**Crystals of space group Immm: degree of spin polarisation near the Fermi level and density of states near the Fermi level**

Below are the degree of spin polarisation near the Fermi level and density of states near the Fermi level of 6 crystals of space group Immm. The values come from PBE calculations done in VASP, not from measurement. The crystal structures were relaxed beforehand with PBEsol, a different method from the one used for these values.

| crystal | degree of spin polarisation (%) | DOS within 0.2 eV of the Fermi level (states/eV per atom) |
|---|---|---|
| Ni2Pt | 69 | 1.464 |
| AlCo2Ir | 55 | 1.016 |
| Hf2TiSe6 | 58 | 0.523 |
| Hf2TiS6 | 55 | 0.431 |
| CrGa4 | 32 | 0.327 |
| BaY2MnO5 | 46 | 0.218 |

The highest degree of spin polarisation near the Fermi level belongs to Ni2Pt, at 69 %. The lowest belongs to CrGa4, at 32 %. As a rule, the degree of spin polarisation near the Fermi level tends to be higher where the density of states near the Fermi level is higher. Against the tendency, the degree of spin polarisation near the Fermi level of AlCo2Ir is lower than that of Hf2TiSe6 (55 % against 58 %), even though AlCo2Ir has the higher density of states near the Fermi level (1.016 states/eV per atom against 0.523 states/eV per atom).